**Crystals of space group P3m1 that contain sulfur and their band gap, formation energy and lattice parameter a**

For 8 crystals of space group P3m1 that contain sulfur I have computed the band gap, formation energy and lattice parameter a with rSCAN, using GPAW 26.7.0. The results are collected in the table below. Unlike the other columns, the mean atomic mass requires no calculation of the kind described here, since it is fixed by the formula.

```
crystal,band gap (eV),formation energy (eV/atom),a (Å),mean atomic mass (u)
MgZnS2,3.04,-1.32,3.90,38.45
MgCdS2,2.45,-1.24,4.09,50.21
Al2CS,2.04,-0.63,3.43,24.51
Ga2CS,1.52,-0.15,3.50,45.88
HgPbS2,1.02,-0.34,4.22,117.98
Mn2SeS,0.75,-0.93,4.10,55.23
CdHgS2,0.64,-0.54,4.18,94.28
In2CS,0.00,0.10,3.80,68.43
```

No crystal in the table exceeds MgZnS2 in band gap (3.04 eV), and none falls below In2CS (0.00 eV). By and large, formation energy and band gap run against each other in this table. A counterexample: Ga2CS (formation energy -0.15 eV/atom, band gap 1.52 eV) and Mn2SeS (formation energy -0.93 eV/atom, band gap 0.75 eV). The formation energy of Ga2CS is higher, yet its band gap is larger. Along Al2CS 2.04 eV, Ga2CS 1.52 eV, In2CS 0.00 eV, with one element replaced by the next one down its group each time, the band gap decreases without interruption.